**Films that contain oxygen: surface energy and mean nearest-neighbour distance**

17 films that contain oxygen, surface energy and mean nearest-neighbour distance. All values calculated with SevenNet-l3i5+D3(BJ) in SevenNet.

```
crystal          crystal structure    film  surface energy (J/m²)  mean nearest-neighbour distance (Å)
GeO2(100)                 P4_12_12  10.0 Å                    0.6                                1.760
MgTiO3(001)                   C2/m  19.1 Å                    1.0                                1.906
TiO2(101)                 I4_1/amd  10.5 Å                    0.8                                1.871
LiErO2(001)               I4_1/amd   7.8 Å                    1.1                                2.213
ScTaO4(001)                   P2/c  10.3 Å                    1.6                                1.937
ZrO2(100)                 P4_2/nmc   9.0 Å                    1.7                                2.081
SiO2(100)                   rutile  12.6 Å                    1.5                                1.748
MgZnO2(11-20)                 P3m1   8.2 Å                    1.4                                1.940
MgGeO3(100)                   C2/m  16.0 Å                    1.0                                1.873
LiTaO3(11-20)                  R3c  10.3 Å                    1.5                                1.907
KSbO3(10-11)                   R-3   4.5 Å                    0.7                                2.096
Al2O3(11-20)                   R-3   9.6 Å                    2.1                                1.816
Bi2SeO2(100)                I4/mmm   3.9 Å                    0.6                                2.305
AlInCdO4(11-20)                R3m   6.7 Å                    1.1                                1.975
Cu2O(111)                    Pn-3m   9.8 Å                    1.2                                1.835
Mg4ZnO5(100)                  C2/m   8.6 Å                    3.3                                1.982
KSrCO3F(11-20)               P-6m2   5.2 Å                    0.6                                1.836
```

In this table, surface energy does not follow mean nearest-neighbour distance in any clear way. Al2O3(11-20) and KSrCO3F(11-20) have nearly the same mean nearest-neighbour distance (1.816 Å and 1.836 Å) but clearly different surface energies (2.1 J/m² and 0.6 J/m²).